Calculated surface energy and mean nearest-neighbour distance of films that contain indium

For each of 13 films that contain indium, the surface energy and mean nearest-neighbour distance were calculated with SevenNet-0+D3(BJ) using SevenNet 0.13.0 and are given in the table below.

| crystal | crystal structure | film | surface energy (J/m²) | mean nearest-neighbour distance (Å) |
|---|---|---|---|---|
| GaIn4Sb3As2(010) | Cm | 6.7 Å | 0.5 | 2.6490 |
| CaIn2P2(11-20) | P6_3/mmc | 6.0 Å | 0.9 | 2.5966 |
| InP(110) | zinc blende | 12.6 Å | 0.7 | 2.5307 |
| GaIn2As3(010) | Cc | 6.3 Å | 0.7 | 2.5063 |
| GaIn4P5(11-20) | R3m | 4.2 Å | 0.7 | 2.4663 |
| Al2Ga2InP5(100) | Imm2 | 7.8 Å | 1.0 | 2.3544 |
| Ba3In2O6(101) | I4/mmm | 8.2 Å | 0.8 | 2.2672 |
| Sc3InN4(100) | I4/mmm | 9.0 Å | 1.5 | 2.1979 |
| In2O3(0001) | R-3c | 7.4 Å | 1.2 | 2.0819 |
| GaInO3(0001) | R-3 | 14.1 Å | 1.3 | 1.9988 |
| AlInCdO4(11-20) | R3m | 8.4 Å | 1.0 | 1.9801 |
| InAlN2(110) | I-42d | 10.1 Å | 2.0 | 1.9293 |
| AlGaIn2O6(11-20) | R-3 | 5.3 Å | 1.0 | 1.9242 |

As a rule, the surface energy is lower for the crystals whose mean nearest-neighbour distance is larger. Sc3InN4(100) departs from the tendency relative to AlGaIn2O6(11-20): a larger mean nearest-neighbour distance (2.1979 Å against 1.9242 Å) with a higher surface energy (1.5 J/m² against 1.0 J/m²). Likewise, CaIn2P2(11-20) and GaIn4P5(11-20) do not follow the tendency: although the mean nearest-neighbour distance of CaIn2P2(11-20) (2.5966 Å) is larger than that of GaIn4P5(11-20) (2.4663 Å), the surface energy of CaIn2P2(11-20) (0.9 J/m²) is higher than that of GaIn4P5(11-20) (0.7 J/m²). The mean nearest-neighbour distance of InAlN2(110), 1.9293 Å, is close to that of AlGaIn2O6(11-20), 1.9242 Å. Their surface energies differ clearly: 2.0 J/m² against 1.0 J/m².